## Calculated maximum atomic spin moments for crystals of two elements

Below are the maximum atomic spin moments of 10 crystals of two elements. We calculated them with LDA, using PySCF 2.15.1. Before these calculations, each crystal structure had been relaxed with PBE. One column is different: the mean atomic mass is taken from the formula, not from the calculations.

```json
[
  {"crystal": "DyBi", "structure": "rock salt", "max. spin moment of an atom (μB)": 4.95, "mean atomic mass (u)": 185.74},
  {"crystal": "TmSb", "structure": "zinc blende", "max. spin moment of an atom (μB)": 1.55, "mean atomic mass (u)": 145.34},
  {"crystal": "TbTe", "structure": "WC type", "max. spin moment of an atom (μB)": 7.00, "mean atomic mass (u)": 143.26},
  {"crystal": "TaFe", "structure": "CsCl type", "max. spin moment of an atom (μB)": 1.14, "mean atomic mass (u)": 118.40},
  {"crystal": "CrTe", "structure": "NiAs type", "max. spin moment of an atom (μB)": 4.05, "mean atomic mass (u)": 89.80},
  {"crystal": "EuMg", "structure": "CsCl type", "max. spin moment of an atom (μB)": 7.20, "mean atomic mass (u)": 88.13},
  {"crystal": "GdCl3", "structure": "P6_3/m", "max. spin moment of an atom (μB)": 7.08, "mean atomic mass (u)": 65.90},
  {"crystal": "MnGa", "structure": "P4/mmm", "max. spin moment of an atom (μB)": 2.73, "mean atomic mass (u)": 62.33},
  {"crystal": "FeSi", "structure": "zinc blende", "max. spin moment of an atom (μB)": 1.42, "mean atomic mass (u)": 41.97},
  {"crystal": "GdB6", "structure": "Pm-3m", "max. spin moment of an atom (μB)": 7.02, "mean atomic mass (u)": 31.73}
]
```

The largest maximum atomic spin moment belongs to EuMg, with 7.20 μB. The smallest maximum atomic spin moment belongs to TaFe, with 1.14 μB. These crystals show no clear relation between mean atomic mass and maximum atomic spin moment. TmSb has a mean atomic mass of 145.34 u, and TbTe one of 143.26 u. That is nearly the same. Yet the maximum atomic spin moment is 1.55 μB for TmSb and 7.00 μB for TbTe.